Listed are 7 crystals of space group Amm2 that contain germanium with their volume per atom and lattice parameter c, as calculated with AM05 in VASP 6.6.1.

```
crystal       volume per atom (Å³)  c (Å)
LiNi3Cu3Ge                  11.174   8.77
V2Mo2Si5Ge3                 13.441   7.92
MnNi2Pd3Ge3                 13.693   7.12
WSiGe                       14.038   7.98
Ti2Mo2Si5Ge3                14.055   8.06
Ta2Mo2Si5Ge3                14.317   8.10
Nb2Mo2Si5Ge3                14.323   8.11
```

- Of the crystals listed, LiNi3Cu3Ge has the largest lattice parameter c (8.77 Å) and MnNi2Pd3Ge3 the smallest lattice parameter c (7.12 Å).
- No consistent connection between volume per atom and lattice parameter c appears in the table.
- Along V2Mo2Si5Ge3 7.92 Å, Nb2Mo2Si5Ge3 8.11 Å, Ta2Mo2Si5Ge3 8.10 Å, with one element descending its group, the lattice parameter c shows no uniform trend.